Volume per atom and bulk modulus across crystals that contain iron

The table lists volume per atom and bulk modulus for 17 crystals that contain iron. All values were calculated with EAM in LAMMPS.

```
crystal      structure  volume per atom (Å³)  bulk modulus (GPa)
Fe2Co2NiPt        P4mm                 11.49               204.0
Fe2Co2NiPt        Amm2                 11.51               199.2
FeNi2Pt2          Imm2                 12.37               188.2
Fe3Pd            Fm-3m                 12.35               182.6
Fe2Co3Pd3         Fmmm                 12.85               176.5
Ta3Fe            Fm-3m                 15.77               173.4
FeCo4Pd             Cm                 11.87               169.5
Fe2Co3Ni3       Pmc2_1                 11.18               160.2
Fe2CoPd          P-6m2                 12.35               154.8
Fe3Co3Ni2Pd       P31m                 11.70               150.5
Fe3NiAu4          P2/m                 14.09               150.2
Fe3Ni3Pt           R3m                 11.70               149.3
FeNi2Pd         P4/mmm                 12.25               146.2
Fe9Pd2Pt          Cmmm                 12.43               145.4
Fe3CoNi2          C2/m                 11.36               139.6
Fe2NiCu2          Immm                 11.67               134.7
Fe3Pd            P-3m1                 12.78               125.3
```

No clear trend links the volume per atom to the bulk modulus here. Fe2Co3Pd3 and Fe3Pd (P-3m1) match closely in volume per atom (12.85 Å³, 12.78 Å³). They part clearly in bulk modulus (176.5 GPa, 125.3 GPa).